### Calculated formation energy, Drude plasma energy, electron mean free path at 300 K and density of crystals of space group P4/mmm

The table lists the formation energy, Drude plasma energy, electron mean free path at 300 K and density of 13 crystals of space group P4/mmm, calculated with PBEsol in the unnamed plane-wave code.

```
crystal   formation energy (eV/atom)  Drude plasma energy (eV)  electron mean free path at 300 K (nm)  density (g/cm³)
Al3Cu                         -0.105                     9.371                                  19.30              4.1
In2Ag                         -0.029                     7.354                                  11.73              8.4
TiTa3Ru2                      -0.270                     3.724                                   5.19             13.8
NbCu2Ir                       -0.020                     5.497                                   2.47             12.5
TaMo2                         -0.155                     7.368                                  18.53             12.9
Ti2TaMo3                      -0.082                     7.453                                   2.56             10.0
Cu5Ag                          0.054                     8.484                                  35.18              9.6
Al3NiRh2                      -0.936                     4.972                                  22.42              7.5
AlNiCu2                       -0.302                     6.436                                  12.90              7.7
CoNiSi2                       -0.462                     5.410                                   3.56              6.8
In2Au                         -0.135                     6.908                                   7.83             10.5
Al5Ag                         -0.023                     9.685                                  14.63              4.1
TaWGe4                        -0.161                     4.062                                  11.33             11.8
```

Drude plasma energy and formation energy are positively correlated in this set: crystals whose Drude plasma energy is higher mostly have a higher formation energy. This does not apply to every pair. Al3Cu has a higher Drude plasma energy than NbCu2Ir (9.371 eV and 5.497 eV) and nevertheless a lower formation energy (-0.105 eV/atom and -0.020 eV/atom). Although the Drude plasma energy of NbCu2Ir, 5.497 eV, is almost equal to that of CoNiSi2, 5.410 eV, their formation energies differ clearly, at -0.020 eV/atom and -0.462 eV/atom. The 3 crystals that contain silver have a mean Drude plasma energy of 8.508 eV, compared with 6.120 eV for the others.